## Calculated elastic constant C33 and minimum optical phonon frequency for crystals that contain tin

The table below lists elastic constant C33 and minimum optical phonon frequency for 10 crystals that contain tin, calculated with PET-OMAD-S in UPET.

| crystal | structure | C33 (GPa) | min. optical phonon at Γ (cm⁻¹) |
|---|---|---|---|
| SiSnPb2P4 | I-4 | 39.5 | 26.5 |
| Si2SnPbC2 | P3m1 | 113.3 | 21.3 |
| Si7Sn | P-4m2 | 116.6 | 65.6 |
| NiCuSn | I4/mmm | 181.4 | 93.2 |
| InAg6Sn | P4/mmm | 120.0 | 66.0 |
| CdSnN2 | R3m | 201.3 | 67.3 |
| Ge2Sn3C | I-4m2 | 95.7 | 44.7 |
| GaSn2N | P6_3/mmc | 72.6 | 23.5 |
| V6GeSn | P-6m2 | 310.0 | 48.1 |
| Nb2Ge2SnC | I-4m2 | 156.4 | 49.5 |

The table shows a tendency for elastic constant C33 to be higher where minimum optical phonon frequency is higher. Compare InAg6Sn and V6GeSn: InAg6Sn has the higher minimum optical phonon frequency (66.0 cm⁻¹, 48.1 cm⁻¹), yet its elastic constant C33 of 120.0 GPa is lower than that of V6GeSn, 310.0 GPa. At the top of the minimum optical phonon frequency range is NiCuSn with 93.2 cm⁻¹. At the bottom is Si2SnPbC2 with 21.3 cm⁻¹.